## Worked example on point defects in crystals that contain oxygen: maximum shift of a host atom and outward shift of the neighbours

The table below listed the maximum shift of a host atom and outward shift of the neighbours of 19 point defects in crystals that contain oxygen, all calculated with PBEsol in VASP.

| crystal | crystal structure | defect | max. shift of a host atom (Å) | mean outward shift of neighbours (Å) |
|---|---|---|---|---|
| MgZn2O3 | Imm2 | Zn-on-Mg antisite, +1% biaxial strain in the (100) plane, cell of 30 atoms | 0.015 | 0.0 |
| Mg2ZnO3 | I4/mmm | Mg-on-Zn antisite, +0.75% biaxial strain in the (001) plane, cell of 30 atoms | 0.025 | 0.0 |
| MgZnO2 | Pmn2_1 | Zn-on-Mg antisite, +2% biaxial strain in the (001) plane, cell of 32 atoms | 0.036 | 0.0 |
| MgGa4CdO8 | F-43m | O vacancy (next to 3 Ga and 1 Mg), cell of 27 atoms | 0.040 | 0.0 |
| ScZnInO4 | R3m | In-on-Sc antisite, +3% biaxial strain in the (0001) plane, cell of 28 atoms | 0.070 | 0.1 |
| GaInAg2O4 | P2/m | Ga-on-Ag antisite (site 2 of 2), cell of 32 atoms | 0.080 | -0.1 |
| Hf2NbVO8 | Cmm2 | Nb-on-Hf antisite (site 1 of 2), cell of 24 atoms | 0.104 | -0.1 |
| LiO | P6_3/mmc | Li vacancy (site 1 of 2), cell of 31 atoms | 0.123 | 0.1 |
| ZrHfGe2O8 | I-4m2 | Zr-on-Ge antisite (site 2 of 2), cell of 36 atoms | 0.159 | 0.1 |
| MgTi2NiO6 | R3 | Mg vacancy, cell of 39 atoms | 0.203 | 0.1 |
| BiFeO3 | R3c | Fe vacancy, cell of 29 atoms | 0.246 | 0.2 |
| LiSiBO4 | I-4 | Si vacancy, cell of 34 atoms | 0.256 | 0.2 |
| Zn2Al3InO8 | Cm | O vacancy (site 5 of 8), cell of 27 atoms | 0.267 | -0.1 |
| K2TaNbO6 | Pm | O vacancy (site 3 of 5), cell of 29 atoms | 0.282 | 0.3 |
| Si2GeSnO8 | Cmm2 | O vacancy (next to 1 Ge, 1 Si and 1 Sn), cell of 23 atoms | 0.431 | -0.1 |
| Mg3Zn3Se5O | R3 | Zn vacancy (site 2 of 3), cell of 23 atoms | 0.444 | 0.4 |
| Si3Bi4O12 | I-43d | Si vacancy, cell of 37 atoms | 0.587 | 0.2 |
| NiAs2O4 | P4_2/mbc | O vacancy (next to 2 As and 1 Ni), cell of 27 atoms | 0.630 | -0.3 |
| Ba3ZrSn2O9 | P4/mmm | Zr-on-Ba antisite (site 1 of 2), cell of 30 atoms | 1.154 | -0.1 |

Comparing the columns for outward shift of the neighbours and maximum shift of a host atom revealed no clear tendency in either direction. Of all entries, the Zr-on-Ba antisite in Ba3ZrSn2O9 had the largest maximum shift of a host atom (1.154 Å) and the Zn-on-Mg antisite in MgZn2O3 the smallest maximum shift of a host atom (0.015 Å).